For 15 crystals that contain cadmium, the band gap and mean nearest-neighbour distance given below were obtained from WC calculations performed with GPAW 26.7.0.

| crystal | structure | band gap (eV) | mean nearest-neighbour distance (Å) |
|---|---|---|---|
| Sc4ZnCdO8 | F-43m | 3.03 | 2.073 |
| ZnGa4CdO8 | F-43m | 1.87 | 2.012 |
| CsCdCl3 | cubic perovskite | 1.65 | 2.814 |
| Mg2Cd2SeS3 | Amm2 | 1.58 | 2.485 |
| In2CdTe4 | I-4 | 0.77 | 2.803 |
| CdPbS2 | R-3m | 0.70 | 2.776 |
| Cd2SeS | Pmn2_1 | 0.61 | 2.548 |
| CdAsP | I2_12_12_1 | 0.47 | 2.421 |
| CdAs2 | I4_122 | 0.24 | 2.533 |
| CdSnS2 | R-3m | 0.15 | 2.759 |
| CsCd4AsN2 | P4/mmm | 0.00 | 2.539 |
| ZnCdO2 | R3m | 0.00 | 2.011 |
| CdAgAuSiSe4 | I-4 | 0.00 | 2.426 |
| CdSnSb2 | I-42d | 0.00 | 2.796 |
| KCdSb | P4/nmm | 0.00 | 3.144 |

The largest mean nearest-neighbour distance in the table is that of KCdSb, at 3.144 Å, whereas ZnCdO2, at 2.011 Å, has the smallest. A comparison of the band gap with the mean nearest-neighbour distance reveals no clear trend for the crystals listed.